Data brief on films with (0001) faces: surface energy and density of states near the Fermi level

For 12 films with (0001) faces, I give the surface energy and density of states near the Fermi level below. These are calculated values, obtained with PBE as implemented in FLEUR MaX-R8.1.

| crystal | crystal structure | film | surface energy (J/m²) | DOS within 0.2 eV of the Fermi level (states/eV per atom) |
|---|---|---|---|---|
| Al3Ni2(0001) | P-3m1 | 9.8 Å | 1.677 | 0.27 |
| Ag2Au(0001) | CdI2 type | 21.7 Å | 0.821 | 0.30 |
| Cu(0001) | hcp | 8.4 Å | 1.309 | 0.37 |
| Li5Sn2(0001) | R-3m | 6.6 Å | 0.670 | 0.43 |
| In3Pd2(0001) | P-3m1 | 11.3 Å | 0.849 | 0.53 |
| Re(0001) | P6_3/mmc | 15.7 Å | 2.690 | 0.64 |
| NbSi2(0001) | P6_422 | 13.2 Å | 2.269 | 0.69 |
| Cs(0001) | hcp | 4.4 Å | 0.066 | 1.10 |
| Ir(0001) | hcp | 11.1 Å | 2.097 | 1.14 |
| Ti(0001) | hcp | 9.3 Å | 1.972 | 1.73 |
| Zr(0001) | hcp | 7.8 Å | 1.624 | 1.75 |
| Tb(0001) | hcp | 5.8 Å | 0.790 | 5.72 |

Sorting by density of states near the Fermi level does not bring the surface energy into any recognisable order. For surface energy, the range runs from 0.066 J/m² for Cs(0001) up to 2.690 J/m² for Re(0001).